# Calculated volume per atom and density for elemental crystals

The table below lists the volume per atom and density of 12 elemental crystals, which I calculated with PBEsol+D3(BJ) in GPAW.

<table>
<tr><th>crystal</th><th>volume per atom (Å³)</th><th>density (g/cm³)</th></tr>
<tr><td>C (diamond)</td><td>5.6</td><td>3.59</td></tr>
<tr><td>Ga (P2_1/m)</td><td>17.4</td><td>6.64</td></tr>
<tr><td>Se (P3_121)</td><td>22.3</td><td>5.88</td></tr>
<tr><td>Sn (bcc)</td><td>24.7</td><td>7.98</td></tr>
<tr><td>Au (Pm-3m)</td><td>19.3</td><td>16.97</td></tr>
<tr><td>Si (P6_3/mmc)</td><td>19.7</td><td>2.37</td></tr>
<tr><td>Ge (Ia-3)</td><td>20.3</td><td>5.95</td></tr>
<tr><td>Zn (fcc)</td><td>13.4</td><td>8.11</td></tr>
<tr><td>Ta (bcc)</td><td>17.1</td><td>17.57</td></tr>
<tr><td>Cu (P6_3/mmc)</td><td>11.0</td><td>9.61</td></tr>
<tr><td>Sn (Immm)</td><td>25.0</td><td>7.89</td></tr>
<tr><td>Rh (fcc)</td><td>13.3</td><td>12.88</td></tr>
</table>

Volume per atom and density do not appear to be related in any obvious way here. Density in g/cm³ is 1.6605 times the mean atomic mass (in u) divided by the volume per atom (in Å³).